The table below lists the elastic constant C11, elastic constant C44, Debye temperature and elastic constant C12 of 13 crystals that contain platinum, calculated with PET-OMat-S in UPET.

```
crystal               C11 (GPa)  C44 (GPa)  elastic Debye temperature (K)  C12 (GPa)
Mn6FePtN2 (P4/mmm)          169       53.4                          369.6         69
Cu8Pt (I4/mmm)              245       76.7                          319.9         84
NiPtTe2 (P-3m1)             142       21.5                          193.3         89
Ti2AgPt (P4/mmm)            211       74.1                          305.6         91
Zn3Pt2 (P6_3/mmc)           108       32.6                          167.3         92
FeCoPt (I4mm)               266       82.2                          248.8         94
FePt (P4/mmm)               505      191.1                          422.7        102
NiPtSi4 (R-3m)              162       19.2                          234.1        111
MnNi6Pt5 (P4/mmm)           330      106.6                          330.6        129
Al6Ni3PtRu2 (P4/mmm)        236       99.3                          457.2        137
Al2Pt (I4/mcm)              168       21.9                          256.5        142
Fe6Co6NiPt (P4mm)           210      116.4                          377.0        152
Ni5Pt3Si4 (P3m1)            295       58.1                          314.2        186
```

The crystals Al6Ni3PtRu2 and Zn3Pt2 mark the two ends of the range in Debye temperature, with 457.2 K and 167.3 K, respectively. As a rule, though not without exceptions, a higher Debye temperature is accompanied by a higher elastic constant C44. A counterexample is provided by Mn6FePtN2 and FeCoPt. The former has the higher Debye temperature, 369.6 K as opposed to 248.8 K, but the lower elastic constant C44, 53.4 GPa as opposed to 82.2 GPa. Another case of this kind concerns NiPtSi4 and Zn3Pt2. The Debye temperature of NiPtSi4, at 234.1 K, is higher than the 167.3 K found for Zn3Pt2. Nevertheless, its elastic constant C44 is lower, with 19.2 GPa compared with 32.6 GPa.